Table of band gaps for crystals that contain calcium

For 11 crystals that contain calcium, the band gaps were calculated with PBE, using FLEUR, and are collected in the following table. Structural relaxation had been carried out beforehand with r2SCAN. The column with the mean atomic mass is given by the formula alone and is not a calculated result.

```
crystal	structure	band gap (eV)	mean atomic mass (u)
Ca2ZnP2	I4/mmm	0.44	41.50
CaPd2Ge2	I4/mmm	0.00	79.64
CaZn2O3	I4/mmm	1.17	36.47
Ca4AlBi	P4mm	0.00	66.05
Ca2ZnAs2	I4/mmm	0.33	59.08
CaPb2	P6_3/mmc	0.00	151.49
Ca2ZnN2	I4/mmm	0.76	34.71
CaAg	Cmcm	0.00	73.97
Ca3SiS	P3m1	0.82	36.08
CaZn2Sb2	P-3m1	0.00	82.87
CaTi2PbO6	P4/mmm	1.94	43.90
```

The mean atomic mass and the band gap broadly run in opposite directions: the crystals with a higher mean atomic mass mostly have a smaller band gap. An exception is seen with CaTi2PbO6 and Ca2ZnN2: CaTi2PbO6 has the higher mean atomic mass (43.90 u against 34.71 u), yet its band gap (1.94 eV) is larger than that of Ca2ZnN2 (0.76 eV).